In the table, calculated values of the minimum direct gaps are given for 10 crystals of space group P3m1. The calculations were performed with GPAW at the PBE level. Prior to these calculations, the structures were relaxed with PBEsol. The mean atomic mass was determined from the formula of each crystal, not from the calculations.

| crystal | mean atomic mass (u) | minimum direct gap (eV) |
|---|---|---|
| YScO3 | 36 | 4.10 |
| ZrHfTiPb3O9 | 72 | 2.85 |
| YInN2 | 58 | 1.42 |
| TiSi5C6 | 22 | 1.42 |
| Cd2Pb2SeS3 | 102 | 1.31 |
| Al2GaInN4 | 37 | 1.18 |
| AlB3P2N2 | 19 | 0.98 |
| YGa3In2N6 | 51 | 0.62 |
| GaIn2BN4 | 46 | 0.45 |
| MgGeN2 | 31 | 0.26 |

No clear relation between the minimum direct gap and the mean atomic mass is apparent in this table. The minimum direct gap ranges from 0.26 eV for MgGeN2 to 4.10 eV for YScO3.